For 16 point defects in crystals that contain silicon, we calculated the maximum shift of a host atom and defect formation energy with PBEsol, using GPAW. The results are given below.

| crystal | crystal structure | defect | max. shift of a host atom (Å) | defect formation energy (eV) |
|---|---|---|---|---|
| Si3Ge2 | Cm | Li interstitial, cell of 31 atoms | 0.108 | 0.165 |
| Si3Ge5 | Cm | Ge vacancy (site 4 of 5), cell of 31 atoms | 0.494 | 2.913 |
| TaSi4C5 | P3m1 | Ta vacancy, cell of 39 atoms | 0.295 | 3.618 |
| Si6GeSn2C7 | P3m1 | Si vacancy (site 1 of 6), cell of 47 atoms | 0.344 | 6.810 |
| Si3Sn | P-3m1 | Sn vacancy, cell of 31 atoms | 2.528 | 1.536 |
| Si2GeC | P-4m2 | Ge-on-Si antisite (next to 2 C), cell of 32 atoms | 0.086 | 0.412 |
| Si5Ge2C3 | C2 | Si vacancy (site 2 of 3), cell of 29 atoms | 1.011 | 3.663 |
| Si5Ge | Imm2 | Si-on-Ge antisite, cell of 30 atoms | 0.040 | 0.006 |
| SiGe | Imm2 | Ge vacancy (next to 3 Ge and 1 Si), cell of 31 atoms | 0.396 | 2.612 |
| Si2Ge3Sn | P3m1 | Sn-on-Si antisite (site 1 of 2), cell of 24 atoms | 0.211 | 0.040 |
| SiC | zinc blende | H interstitial, cell of 55 atoms | 0.133 | 2.290 |
| Si3Ge | P-4m2 | Ge-on-Si antisite (next to 4 Si), cell of 32 atoms | 0.039 | 0.067 |
| Si14GeSn | P-42m | Ge-on-Si antisite (site 4 of 5), cell of 32 atoms | 0.038 | 0.021 |
| Si | diamond | Si interstitial, cell of 55 atoms | 0.111 | 2.983 |
| Si5Sn3 | Pmm2 | F interstitial, cell of 33 atoms | 0.042 | -2.209 |
| Si7Ge | Pm | Ge-on-Si antisite (site 1 of 7), cell of 32 atoms | 0.041 | 0.069 |

Of the crystals in the table, the Si vacancy in Si6GeSn2C7 has the highest defect formation energy (6.810 eV) and the F interstitial in Si5Sn3 the lowest defect formation energy (-2.209 eV). Crystals with a larger maximum shift of a host atom tend to have a higher defect formation energy as well. The Sn vacancy in Si3Sn departs from this trend. Its maximum shift of a host atom is larger than that of the Ta vacancy in TaSi4C5 (2.528 Å against 0.295 Å), yet its defect formation energy is lower (1.536 eV against 3.618 eV). The Sn-on-Si antisite in Si2Ge3Sn and the Ge-on-Si antisite in Si2GeC likewise do not follow the tendency. The maximum shift of a host atom is larger for the Sn-on-Si antisite in Si2Ge3Sn (0.211 Å) than for the Ge-on-Si antisite in Si2GeC (0.086 Å), whereas the defect formation energy is lower for the Sn-on-Si antisite in Si2Ge3Sn (0.040 eV) than for the Ge-on-Si antisite in Si2GeC (0.412 eV). Separating the 5 crystals that contain carbon from the rest gives a mean defect formation energy of 3.359 eV for this group and 0.746 eV for the remainder. Energies are given for neutral defects, with the pure elements as the source and sink of exchanged atoms.